**Carbon-doped crystals: maximum atomic spin moment and gap between filled and empty levels**

Using LDA in CP2K, we obtained the maximum atomic spin moment and gap between filled and empty levels of 9 carbon-doped crystals. The table shows them. All geometries had been optimized with PBEsol before this work.

```
crystal,crystal structure,defect,max. spin moment of an atom (μB),gap between filled and empty levels (eV)
Si3N4,I-43d,"C-doped, cell of 28 atoms",0.66,0.658
Si3Ge3N8,Cc,"C-doped, cell of 28 atoms",0.76,0.479
Ge3N4,P6_3/m,"C-doped, cell of 28 atoms",0.78,0.413
Si2GeN4,P2_1/m,"C-doped, cell of 28 atoms",0.73,0.407
ScIn3N4,P-43m,"C-doped, cell of 32 atoms",0.64,0.316
Si5GeN8,Pm,"C-doped, cell of 28 atoms",0.70,0.187
V3Ga3N8,Pm,"C-doped, cell of 28 atoms",0.58,0.062
AlBN2,C222,"C-doped, +3% biaxial strain in the (110) plane, cell of 32 atoms",0.35,0.046
Al2GaN3,Cmc2_1,"C-doped, cell of 36 atoms",0.48,0.000
```

The maximum atomic spin moment ranges from 0.35 μB for C-doped AlBN2 to 0.78 μB for C-doped Ge3N4. Maximum atomic spin moment and gap between filled and empty levels mostly rise together. A larger maximum atomic spin moment usually comes with a larger gap between filled and empty levels. An exception is C-doped Ge3N4. Its maximum atomic spin moment of 0.78 μB is larger than the 0.66 μB of C-doped Si3N4. Its gap between filled and empty levels of 0.413 eV is smaller than the 0.658 eV of C-doped Si3N4. The 4 crystals that contain germanium have a mean maximum atomic spin moment of 0.74 μB. The others have a mean of 0.54 μB.